**Mean nearest-neighbour distance, density and formation energy of crystals that contain tin**

We calculate the mean nearest-neighbour distance, density and formation energy of 17 crystals that contain tin with PBE+D3(BJ), using VASP, and collect the results below. Unlike the other columns, the mean atomic mass follows from the formula rather than from the calculations.

```
crystal,structure,mean nearest-neighbour distance (Å),mean atomic mass (u),density (g/cm³),formation energy (eV/atom)
SnTeSe,P-3m1,2.872,108.4,6.36,-0.15
MgSnSb2,R3m,2.775,96.6,4.70,-0.03
Sn4Te3S5,Cm,2.685,84.8,5.43,-0.33
SnSeS,P2/m,2.638,76.6,5.28,-0.44
Zr3SnSe6S2,Pm,2.621,77.5,5.32,-1.13
Sn4TeS7,P3m1,2.620,68.9,4.86,-0.45
Sn2TeS3,P2_1/m,2.615,76.9,5.11,-0.38
W3SnTe3Se5,Pm,2.608,120.7,8.62,-0.16
ReSnSe2S2,P3m1,2.545,87.8,6.98,-0.15
ZnSnPbS4,R3m,2.526,74.2,4.90,-0.48
SnPbCl6,R3,2.522,67.3,3.80,-1.14
VSn2Se3S3,Cm,2.498,69.1,5.12,-0.50
Hg2SnPbO5,P3m1,2.279,89.7,9.28,-0.73
Ca2SnPbF8,P4mm,2.267,46.5,5.00,-3.02
SrCa2SnF8,P4mm,2.251,36.5,3.93,-3.34
CdSn3O4,Pmm2,2.197,66.6,6.45,-1.21
ZnCu2SnO4,P4mm,2.001,46.9,5.72,-0.77
```

The mean nearest-neighbour distance ranges from 2.001 Å for ZnCu2SnO4 up to 2.872 Å for SnTeSe. Crystals with a larger mean nearest-neighbour distance mostly have a higher formation energy as well.

Compare SnSeS and ReSnSe2S2. The mean nearest-neighbour distance of SnSeS is larger, 2.638 Å against 2.545 Å, yet its formation energy of -0.44 eV/atom is lower than the -0.15 eV/atom of ReSnSe2S2. ZnSnPbS4 and Zr3SnSe6S2 form another counterexample. Zr3SnSe6S2 carries the larger mean nearest-neighbour distance of the two, 2.621 Å to 2.526 Å, yet Zr3SnSe6S2 ends up with a lower formation energy, -1.13 eV/atom versus -0.48 eV/atom.